All values in the table below are results of calculations with BLYP in SIESTA 5.4.2. They give the minimum direct gap and ionisation energy of 10 films that contain gallium. The structures used here are those obtained earlier by relaxation with PBE.

```
crystal            crystal structure                     film  minimum direct gap (eV)  ionisation energy (eV)
AlGaIn2N4(010)                    Cm                    5.0 Å                      0.7                   4.944
Ga2InSb2As(11-20)               P3m1                    8.8 Å                      0.7                   4.325
Ga3SbAs2(100)                  I-4m2                    4.2 Å                      1.0                   4.516
Ga5Sb2As2P(100)                 Imm2                    8.3 Å                      1.1                   4.451
Ga2InAsP2(100)                  Imm2                    8.1 Å                      1.4                   4.739
Al2Ga3AsP4(11-20)                R3m                    7.9 Å                      1.7                   5.032
AlGa2InO6(100)                     –  12 Å, In at the surface                      2.3                   6.478
MgAlGaO4(11-20)                  R3m                    7.9 Å                      2.4                   5.513
AlGaO3(100)                        –  12 Å, Al at the surface                      3.0                   6.652
ScAlGa2O6(100)                     –  12 Å, Sc at the surface                      3.4                   6.271
```

With respect to the ionisation energy, the extremes are AlGaO3(100) at 6.652 eV and Ga2InSb2As(11-20) at 4.325 eV. The minimum direct gap and the ionisation energy tend to rise together across the table. A counterexample is provided by Ga5Sb2As2P(100) and AlGaIn2N4(010). The minimum direct gap is 1.1 eV for Ga5Sb2As2P(100) and 0.7 eV for AlGaIn2N4(010), so that of Ga5Sb2As2P(100) is larger. The ionisation energy is 4.451 eV for Ga5Sb2As2P(100) and 4.944 eV for AlGaIn2N4(010), so that of Ga5Sb2As2P(100) is lower. The mean ionisation energy is 6.229 eV over the 4 crystals that contain oxygen and 4.668 eV over the remaining ones.